### Elastic constant C12, elastic constant C13, elastic constant C11 and minimum optical phonon frequency of crystals of two elements

Here are elastic constant C12, elastic constant C13, elastic constant C11 and minimum optical phonon frequency of 12 crystals of two elements. Every number comes from a PET-OMat-S calculation in UPET 0.3.1.

```
crystal           C12 (GPa)  C13 (GPa)  C11 (GPa)  min. optical phonon at Γ (cm⁻¹)
Li2Pt (P6/mmm)           35         38      99.42                           -71.63
Cd2Bi (P6/mmm)           71         15      79.30                           -36.48
Ge3Pb (P3m1)             30         25      74.33                            21.85
Ni5B (I4/mmm)           240        173     189.05                            24.91
AuSn (NiAs type)         56         50      84.06                            43.24
Cu2Br3 (R-3c)            75         34      39.08                            43.50
GaPt2 (P-62m)           202        160     239.89                            43.53
Cu5W (P6_322)           140        109     253.97                            50.91
HfO2 (P4_2/nmc)         225         55     366.80                            54.28
NiCu4 (R-3m)            112         94     260.79                            69.78
CoNi3 (R-3m)            133        104     357.67                           105.45
WN (NiAs type)          303        316     557.94                           105.72
```

Crystals with a higher minimum optical phonon frequency tend to have a higher elastic constant C11 as well, though not without exceptions. The tendency breaks for Cu2Br3 and Li2Pt. Although the minimum optical phonon frequency of Cu2Br3 (43.50 cm⁻¹) is higher than that of Li2Pt (-71.63 cm⁻¹), the elastic constant C11 of Cu2Br3 (39.08 GPa) is lower than that of Li2Pt (99.42 GPa). Of all entries, WN has the highest minimum optical phonon frequency, at 105.72 cm⁻¹. Li2Pt has the lowest, at -71.63 cm⁻¹. Negative entries in the phonon table are imaginary frequencies, printed with a minus sign by convention. They mean the structure is not stable in this form.